## Computed elastic constant C33 and refractive index of selected crystals that contain titanium

We calculated the elastic constant C33 and refractive index of 6 crystals that contain titanium with PBE, using the unnamed plane-wave code. The table shows the results.

```
crystal      structure  C33 (GPa)  long-wavelength refractive index
TiO2            P3_121         95                               1.9
Mg2ZrTiS6           R3        113                               3.1
TiO2          P4_2/nmc        110                               2.8
SrTiO3          I4/mcm        310                               2.5
Li2TiF6       P4_2/mnm         92                               1.6
Cs4TiGeCl12       R-3m         15                               1.7
```

Crystals with a higher elastic constant C33 mostly have a higher refractive index as well. An exception is SrTiO3, whose elastic constant C33 of 310 GPa is higher than that of Mg2ZrTiS6 (113 GPa), while its refractive index, 2.5, is lower than that of Mg2ZrTiS6, 3.1. Grouping the crystals shows that the 3 which contain oxygen reach a mean elastic constant C33 of 172 GPa, against 73 GPa for the others. SrTiO3 has the highest elastic constant C33 in the table, 310 GPa, and Cs4TiGeCl12 has the lowest, 15 GPa.